## Crystals that contain calcium: Young's modulus, elastic constant C12 and elastic constant C44

The table lists the Young's modulus, elastic constant C12 and elastic constant C44 of 14 crystals that contain calcium, calculated with PET-OMAD-S in UPET.

| crystal | structure | Young's modulus (GPa) | C12 (GPa) | C44 (GPa) |
|---|---|---|---|---|
| CaSc2Si2 | P4mm | 27 | 2.28 | 2.05 |
| CaSc2Ge2 | P4mm | 28 | 3.18 | 2.30 |
| CaCl2 | fluorite | 40 | 18.04 | 7.08 |
| CaCd2Sb2 | P-3m1 | 48 | 35.02 | 12.05 |
| Ca4Ag2PbBi | R-3m | 54 | 26.92 | 19.90 |
| CaInGe | P-62m | 49 | 37.81 | 20.43 |
| CaSe | rock salt | 79 | 16.00 | 24.83 |
| CaZn2As2 | P-3m1 | 89 | 37.97 | 26.88 |
| CaGe2Sn | P4/mmm | 61 | 45.84 | 32.32 |
| CaGaGeH | P3m1 | 83 | 46.16 | 33.53 |
| Ba2CaMoO6 | I4/m | 134 | 80.01 | 34.34 |
| CaMg2BiP | P3m1 | 70 | 34.18 | 34.61 |
| CaRh2Ge2 | I4/mmm | 136 | 82.74 | 49.44 |
| CaSnO3 | cubic perovskite | 215 | 79.30 | 68.03 |

As a rule, the elastic constant C44 is higher where the elastic constant C12 is higher. CaCd2Sb2 runs against this tendency: its elastic constant C12 is higher than that of CaSe (35.02 GPa against 16.00 GPa), yet its elastic constant C44 is lower (12.05 GPa against 24.83 GPa). The comparison of CaZn2As2 with CaMg2BiP shows the same kind of departure. With 37.97 GPa against 34.18 GPa, CaZn2As2 has the higher elastic constant C12, but its elastic constant C44 of 26.88 GPa is lower than that of CaMg2BiP, which is 34.61 GPa.

The results do not tell us whether each of these crystals can be made. Some are known only on paper.